Calculated values of lattice parameter a and minimum direct gap for crystals of space group R3m

The table lists the lattice parameter a and minimum direct gap of 10 crystals of space group R3m, calculated with r2SCAN+D3(BJ) in GPAW 26.7.0.

| crystal | a (Å) | minimum direct gap (eV) |
|---|---|---|
| Al2AsP | 3.929 | 2.62 |
| WS2 | 3.170 | 1.98 |
| Ga2CS | 3.491 | 1.65 |
| Ga2AsP | 3.926 | 1.53 |
| GaTe | 4.064 | 1.14 |
| SnSeS | 3.668 | 0.61 |
| In2AsP | 4.221 | 0.56 |
| AlInSbAs | 4.319 | 0.51 |
| HgSnSe2 | 4.197 | 0.51 |
| BiSbTe3 | 4.328 | 0.48 |

Of all entries, Al2AsP gave the largest minimum direct gap (2.62 eV) and BiSbTe3 the smallest (0.48 eV). The minimum direct gap mostly fell as the lattice parameter a rose across the table. Al2AsP and Ga2CS went against this tendency. Al2AsP had the larger lattice parameter a (3.929 Å against 3.491 Å), yet its minimum direct gap (2.62 eV) was larger than that of Ga2CS (1.65 eV). For Al2AsP the lattice parameter a was 3.929 Å and the minimum direct gap 2.62 eV. For Ga2AsP the lattice parameter a was close, at 3.926 Å, but the minimum direct gap was 1.53 eV.